Crystals of two elements: calculated heat capacity at 300 K and linear thermal expansion coefficient at 300 K

For 10 crystals of two elements, we calculated the heat capacity at 300 K and linear thermal expansion coefficient at 300 K with LDA, using Quantum ESPRESSO 7.5, and the results are collected in the table below.

| crystal | structure | isobaric heat capacity at 300 K (J/(K·mol of atoms)) | linear thermal expansion at 300 K (×10⁻⁶/K) |
|---|---|---|---|
| Si3C5 | P-43m | 12.4 | 2.40 |
| ZrB2 | P6/mmm | 15.9 | 4.51 |
| NbC | rock salt | 18.6 | 5.39 |
| OsP2 | Pnnm | 20.7 | 4.27 |
| Mg2Si | antifluorite | 22.8 | 13.66 |
| VW | CsCl type | 23.4 | 5.55 |
| BaTe | rock salt | 25.0 | 13.48 |
| SnSe | rock salt | 25.3 | 18.19 |
| PbTe | rock salt | 25.4 | 16.29 |
| LiI | rock salt | 25.6 | 41.74 |

The heat capacity at 300 K ranges from 12.4 J/(K·mol of atoms) for Si3C5 up to 25.6 J/(K·mol of atoms) for LiI. The linear thermal expansion coefficient at 300 K and the heat capacity at 300 K largely move together, so a larger linear thermal expansion coefficient at 300 K mostly comes with a higher heat capacity at 300 K. An exception is ZrB2: its linear thermal expansion coefficient at 300 K is larger than that of OsP2 (4.51 ×10⁻⁶/K against 4.27 ×10⁻⁶/K), yet its heat capacity at 300 K is lower (15.9 J/(K·mol of atoms) against 20.7 J/(K·mol of atoms)).